# Computed maximum shift of a host atom and defect formation energy of point defects in crystals that contain arsenic

For 14 point defects in crystals that contain arsenic, r2SCAN calculations in the unnamed plane-wave code yield the maximum shift of a host atom and defect formation energy shown in the table.

```
crystal     crystal structure                                                     defect  max. shift of a host atom (Å)  defect formation energy (eV)
Al2In3As5                 R3m                 Al vacancy (site 2 of 2), cell of 39 atoms                          2.185                          3.91
AlGa2As2N                  Pm                          Al interstitial, cell of 25 atoms                          1.089                          1.98
Ga4Sb2AsP                  Cm                 Sb vacancy (site 2 of 2), cell of 31 atoms                          0.941                          2.47
AlGa7As8                   Pm                 As vacancy (site 5 of 6), cell of 31 atoms                          0.709                          3.72
GaB6As                     C2          As-on-Ga antisite (site 1 of 2), cell of 32 atoms                          0.516                         −1.01
AlGa5As3P3                 Pm                  P vacancy (site 1 of 3), cell of 23 atoms                          0.511                          3.50
CuPtAsS2               Cmc2_1  S vacancy (next to 1 As, 2 Cu and 1 Pt), cell of 29 atoms                          0.429                          2.08
RuAs2                    Pnnm                               As vacancy, cell of 23 atoms                          0.298                          2.69
Ga7Sb4As3                  Cm          As-on-Ga antisite (site 1 of 7), cell of 28 atoms                          0.239                          1.82
BeCdSn2As4              I-42m                               Sn vacancy, cell of 31 atoms                          0.205                          3.98
Al5GaAs2P4               P3m1           Ga-on-P antisite (site 1 of 4), cell of 36 atoms                          0.109                          3.82
Ga3AsP2                    Cm          Ga-on-As antisite (site 1 of 2), cell of 36 atoms                          0.106                          2.57
TaNbAsP                  Imm2                                P vacancy, cell of 35 atoms                          0.060                          4.67
Al4AsP3                  Amm2                          Cu interstitial, cell of 33 atoms                          0.060                          2.09
```

The defect formation energy ranges from −1.01 eV for the As-on-Ga antisite in GaB6As up to 4.67 eV for the P vacancy in TaNbAsP. In this set the defect formation energy does not follow the maximum shift of a host atom in any clear way. The As-on-Ga antisite in GaB6As and the P vacancy in AlGa5As3P3 agree closely in maximum shift of a host atom at 0.516 Å and 0.511 Å, but their defect formation energies of −1.01 eV and 3.50 eV are clearly apart. We treat the defects as neutral and take their energies for atoms exchanged with the pure elements.